The table below covers 9 point defects in crystals that contain chlorine. Its columns give the maximum gap near the Fermi level and maximum atomic spin moment. None of these values was measured. They come from LDA calculations in CP2K. The structures used here come from an earlier relaxation with r2SCAN.

```
crystal    crystal structure                               defect  max. gap near the Fermi level (eV)  max. spin moment of an atom (μB)
ZnSiCl6                  R-3         Zn vacancy, cell of 31 atoms                                2.36                              0.15
K2BrClO6                 R3m           Se-doped, cell of 40 atoms                                3.20                              0.26
SbTeCl                     –  Sb vacancy, sheet, cell of 35 atoms                                0.97                              0.33
NaCl               rock salt    Cl interstitial, cell of 33 atoms                                2.95                              0.45
TlCl                    Cmcm           Se-doped, cell of 24 atoms                                1.72                              0.52
PbClF                 P4/nmm            S-doped, cell of 24 atoms                                2.28                              0.84
KCl                rock salt                              12.5% O                                3.49                              1.01
Cs3BrCl2               P-3m1            O-doped, cell of 24 atoms                                2.75                              1.01
MnH4Cl2O2               C2/m          H vacancy, cell of 35 atoms                                0.72                              4.80
```

KCl with 12.5% O has the largest maximum gap near the Fermi level in the table, at 3.49 eV. The H vacancy in MnH4Cl2O2 has the smallest maximum gap near the Fermi level, at 0.72 eV. In this table, the maximum atomic spin moment and the maximum gap near the Fermi level show no clear relation.